Calculations with SevenNet-0 in SevenNet provided the mean nearest-neighbour distance and surface energy of the 11 films with (11-20) faces in the table.

| crystal | crystal structure | film | mean nearest-neighbour distance (Å) | surface energy (J/m²) |
|---|---|---|---|---|
| Zn2TeSe(11-20) | P3m1 | 4.2 Å | 2.457 | 0.15 |
| Cd5Te4Se(11-20) | R3m | 9.2 Å | 2.760 | 0.16 |
| NiSe(11-20) | R3m | 9.8 Å | 2.336 | 0.27 |
| InSb(11-20) | wurtzite | 4.7 Å | 2.817 | 0.27 |
| GaInSb2(11-20) | P3m1 | 6.7 Å | 2.716 | 0.29 |
| Si3SnC2(11-20) | P3m1 | 3.5 Å | 1.928 | 0.37 |
| Ga2InSb2As(11-20) | P3m1 | 6.5 Å | 2.584 | 0.38 |
| TiAs(11-20) | P6_3/mmc | 5.5 Å | 2.485 | 1.25 |
| ScAlO3(11-20) | R3c | 7.6 Å | 1.902 | 1.38 |
| NiPd(11-20) | R-3m | 6.6 Å | 2.478 | 1.60 |
| CoPt(11-20) | R-3m | 8.0 Å | 2.527 | 2.02 |

Sorting the crystals by mean nearest-neighbour distance does not produce any clear ordering in surface energy. The mean surface energy is 0.19 J/m² over the 3 entries that contain selenium and 0.94 J/m² over all other entries. CoPt(11-20) has the highest surface energy of all entries, 2.02 J/m², while Zn2TeSe(11-20) has the lowest surface energy, 0.15 J/m². With mean nearest-neighbour distance values of 2.457 Å and 2.478 Å, Zn2TeSe(11-20) and NiPd(11-20) are nearly identical in this respect, yet their surface energy values, 0.15 J/m² and 1.60 J/m², differ clearly.